For 9 elemental crystals, the density and volume per atom were calculated in VASP with PBEsol, and the table collects the results.

| crystal | density (g/cm³) | volume per atom (Å³) |
|---|---|---|
| Au (Pm-3m) | 16.7 | 19.53 |
| Tl (Pm-3m) | 11.0 | 30.94 |
| Ag (Cmcm) | 10.7 | 16.67 |
| La (Pm-3m) | 6.8 | 33.74 |
| Pr (bcc) | 5.3 | 44.39 |
| Ba (I4/mmm) | 3.9 | 58.45 |
| C (P6_3mc) | 2.2 | 9.16 |
| K (C2/m) | 0.9 | 73.49 |
| H (Cmce) | 0.1 | 13.95 |

The volume per atom and the density did not appear to be related in any clear way here. The density follows from the mean atomic mass (in u) divided by the volume per atom (in Å³), times 1.6605 for g/cm³. The lowest density in the table belonged to H (0.1 g/cm³), the highest to Au (16.7 g/cm³).